### Results for crystals of three elements: mean nearest-neighbour distance, maximum zone-centre phonon frequency without LO shift and density

Below are calculated values for 13 crystals of three elements. The table gives the mean nearest-neighbour distance, maximum zone-centre phonon frequency without LO shift and density, computed with TPSS in VASP. Unlike the other columns, the mean atomic mass was not calculated. It is taken from the formula.

| crystal | mean nearest-neighbour distance (Å) | max. phonon at Γ, no LO shift (cm⁻¹) | density (g/cm³) | mean atomic mass (u) |
|---|---|---|---|---|
| Ba2AgSb (Heusler) | 3.61 | 92.2 | 5.77 | 126.07 |
| Pb2SeS (P4/mmm) | 3.05 | 94.9 | 7.70 | 131.36 |
| MgAgSn (half-Heusler) | 2.81 | 193.0 | 6.07 | 83.63 |
| Ca3TeC (Pm-3m) | 2.72 | 347.3 | 3.39 | 51.97 |
| Ge3SeS2 (I4/mmm) | 2.69 | 187.5 | 4.79 | 60.16 |
| GaAlSb2 (P-4m2) | 2.68 | 319.0 | 4.76 | 85.06 |
| In3SbP2 (I-4m2) | 2.64 | 292.3 | 4.98 | 88.03 |
| KPbF3 (cubic perovskite) | 2.61 | 192.2 | 4.48 | 60.66 |
| Ga2SbAs (P-4m2) | 2.55 | 224.1 | 5.30 | 84.03 |
| Al4SbAs3 (P-43m) | 2.51 | 382.6 | 3.80 | 56.81 |
| HfTeF2 (P4/mmm) | 2.24 | 432.3 | 6.04 | 86.02 |
| HfSnO3 (cubic perovskite) | 2.23 | 594.8 | 8.21 | 69.04 |
| YAlN2 (R-3m) | 2.21 | 618.6 | 5.19 | 35.98 |

YAlN2 has the highest maximum zone-centre phonon frequency without LO shift in the table, 618.6 cm⁻¹. Ba2AgSb has the lowest, 92.2 cm⁻¹. In general, a larger mean nearest-neighbour distance goes with a lower maximum zone-centre phonon frequency without LO shift. Ca3TeC and KPbF3 go against this. Ca3TeC has a larger mean nearest-neighbour distance (2.72 Å against 2.61 Å), yet its maximum zone-centre phonon frequency without LO shift is higher (347.3 cm⁻¹ against 192.2 cm⁻¹). Likewise, MgAgSn and Ge3SeS2 run against the tendency. For MgAgSn, the mean nearest-neighbour distance is 2.81 Å and the maximum zone-centre phonon frequency without LO shift is 193.0 cm⁻¹. For Ge3SeS2, the values are 2.69 Å and 187.5 cm⁻¹. So MgAgSn has the larger mean nearest-neighbour distance but the higher maximum zone-centre phonon frequency without LO shift. Of the crystals in the table, 3 contain aluminium. They average 440.1 cm⁻¹ in maximum zone-centre phonon frequency without LO shift. The remaining crystals average 265.1 cm⁻¹.